### Crystals that contain gold: Young's modulus and longitudinal speed of sound

These are my MACE-MPA-0 results from MACE for 15 crystals that contain gold, listing the Young's modulus and longitudinal speed of sound of each.

```
crystal       structure  Young's modulus (GPa)  longitudinal speed of sound (km/s)
In8AuPd            C222                     19                                 2.5
AuPtSn6Bi2           C2                     32                                 2.6
Ag2AuSn            Pmm2                     42                                 2.8
AgAu3Bi4O8         Imm2                     44                                 2.8
CuAu2Pd3Sn2        Pmm2                     57                                 3.4
La3Au3As4         I-43d                     66                                 3.4
MgScAu6           P-6m2                     83                                 3.2
Al5Ga3Au4         P-43m                     83                                 4.0
Al4CuAu            Cccm                     84                                 4.9
Mn3Cu2AuSn2          Pm                     85                                 3.6
AgAu2Pt            P2/m                     96                                 3.4
Au2PtIr           P-6m2                    117                                 3.6
AuPt3        Cu3Au type                    133                                 3.7
AlGa3Au4O8        P-3m1                    143                                 4.7
AgAuRh2            P2/m                    165                                 4.3
```

Of all the entries, AgAuRh2 comes out with the highest Young's modulus (165 GPa), while the lowest Young's modulus belongs to In8AuPd (19 GPa). Crystals with a higher longitudinal speed of sound mostly have a higher Young's modulus as well, though not in every case.

I'd point to Al4CuAu and AuPt3 as one exception. The longitudinal speed of sound is 4.9 km/s for Al4CuAu and 3.7 km/s for AuPt3, while the Young's modulus is 84 GPa for Al4CuAu and 133 GPa for AuPt3, so the Young's modulus of Al4CuAu is lower despite its higher longitudinal speed of sound. Al5Ga3Au4 and AgAu2Pt break the trend as well. Al5Ga3Au4 has the higher longitudinal speed of sound of the two (4.0 km/s vs. 3.4 km/s), but its Young's modulus of 83 GPa is lower than the 96 GPa I get for AgAu2Pt. The 4 crystals that contain tin have a mean Young's modulus of 54 GPa, the others one of 94 GPa.